### Values of volume per atom and density in crystals of space group Pmm2

This entry gives the calculated volume per atom and density for 16 crystals of space group Pmm2, obtained with PBEsol in the unnamed code. The mean atomic mass listed here derives from the formula and needs no calculation.

```
crystal	volume per atom (Å³)	mean atomic mass (u)	density (g/cm³)
Ti2Al3Rh	15.01	46.6	5.2
SnPbSe2	27.46	121.0	7.3
Ag3AuPb3Bi	23.58	168.9	11.9
Si3GeO8	8.24	23.7	4.8
Ga6Sb5P	26.99	88.2	5.4
MnFe2Ni5Pd4	12.28	73.8	10.0
Sr2TiSnO6	12.64	43.8	5.7
Al5GaAs6	22.82	54.5	4.0
Na4Co4As3P	16.70	48.6	4.8
Hf3V5N8	9.50	56.4	9.9
HfTi3Se5O3	18.68	63.7	5.7
Hf4TeO7	13.91	79.5	9.5
TiSnPb2O6	13.14	67.7	8.6
BPC2	8.22	16.5	3.3
HfSi3Ge2Sn2O16	9.91	37.6	6.3
Si5Sn3	24.90	62.1	4.1
```

As a rule, the volume per atom is larger where the mean atomic mass is higher, with some exceptions. One exception involves MnFe2Ni5Pd4 and Al5GaAs6. The mean atomic mass of MnFe2Ni5Pd4 (73.8 u) exceeds that of Al5GaAs6 (54.5 u), while its volume per atom (12.28 Å³) is smaller than that of Al5GaAs6 (22.82 Å³).

Another exception appears with Si5Sn3 and Hf4TeO7. Although Hf4TeO7 has the higher mean atomic mass, 79.5 u compared with 62.1 u for Si5Sn3, its volume per atom of 13.91 Å³ is smaller than that of Si5Sn3, which is 24.90 Å³. The volume per atom ranges from 8.22 Å³ for BPC2 to 27.46 Å³ for SnPbSe2. The mean volume per atom is 21.39 Å³ for the 3 crystals that contain lead and 15.37 Å³ for all other entries.